For 6 crystals that contain silicon, the effective electron mass, band gap and effective hole mass were computed with PBEsol using VASP 6.6.1, and the results are collected in the following table. These calculations start from structures relaxed with a different method, r2SCAN. No calculation is involved in the mean atomic mass, which is determined by the formula.

```
crystal           electron mass (mₑ)  mean atomic mass (u)  band gap (eV)  hole mass (mₑ)
HfSi2GeO8 (P3m1)                0.64                 36.27           4.15             1.7
Hf2Si2SO7 (Cm)                  1.54                 46.43           3.35             1.5
SiGe2SnO8 (Imm2)                0.26                 35.00           1.84             1.3
Ti2Si3C5 (P3m1)                 0.70                 24.00           1.18             1.7
Si5SnC6 (Pm)                    0.29                 27.60           0.82             0.6
ZrSiC2 (P6_3mc)                 0.47                 35.83           0.80             0.7
```

The mean effective hole mass is 1.5 mₑ among the 3 crystals that contain oxygen and 1.0 mₑ among those that do not. In general, the effective hole mass is larger where the band gap is larger. Compare Hf2Si2SO7 and Ti2Si3C5: the band gap is larger for Hf2Si2SO7 (3.35 eV against 1.18 eV), whereas the effective hole mass of Hf2Si2SO7 is smaller (1.5 mₑ against 1.7 mₑ). This does not follow the tendency. The band gaps given by PBEsol are typically below the measured values.